What follows are calculated c-axis Drude plasma energy, basal-plane product of resistivity and mean free path and volume per atom for 9 crystals of two elements. I did the calculations in GPAW at the PBE+D3(BJ) level. The mean atomic mass I list is simply worked out from the formula of each crystal.

\begin{tabular}{lrrrrr}
\hline
crystal & structure & c-axis Drude plasma energy (eV) & mean atomic mass (u) & basal-plane product of resistivity and mean free path (×10⁻¹⁶ Ω m²) & volume per atom (Å³) \\
\hline
FeS & P4/nmm & 1.13 & 44 & 13.01 & 15.58 \\
NiS & P4/nmm & 2.40 & 45 & 5.84 & 15.57 \\
TaS2 & CdI2 type & 2.57 & 82 & 9.69 & 18.46 \\
TaS2 & R3m & 0.64 & 82 & 10.94 & 18.70 \\
NbSe2 & R3m & 2.11 & 84 & 11.63 & 20.86 \\
NiTe2 & CdI2 type & 5.27 & 105 & 12.31 & 21.58 \\
NbTe2 & R3m & 0.84 & 116 & 13.42 & 25.03 \\
TaTe2 & R3m & 1.16 & 145 & 13.44 & 25.38 \\
BiI2 & I4/mmm & 2.25 & 154 & 15.77 & 33.68 \\
\hline
\end{tabular}

I see a general trend: a larger volume per atom usually comes with a larger basal-plane product of resistivity and mean free path. I'd point out TaS2 (R3m) and FeS as a counterexample. TaS2 (R3m) has a volume per atom of 18.70 Å³ and FeS one of 15.58 Å³, while their basal-plane products of resistivity and mean free path are 10.94 ×10⁻¹⁶ Ω m² and 13.01 ×10⁻¹⁶ Ω m², so the basal-plane product of resistivity and mean free path of TaS2 (R3m) is smaller. The basal-plane product of resistivity and mean free path ranges from 5.84 ×10⁻¹⁶ Ω m² for NiS up to 15.77 ×10⁻¹⁶ Ω m² for BiI2. For the 4 crystals that contain sulfur I get a mean basal-plane product of resistivity and mean free path of 9.87 ×10⁻¹⁶ Ω m², against 13.31 ×10⁻¹⁶ Ω m² for all the others.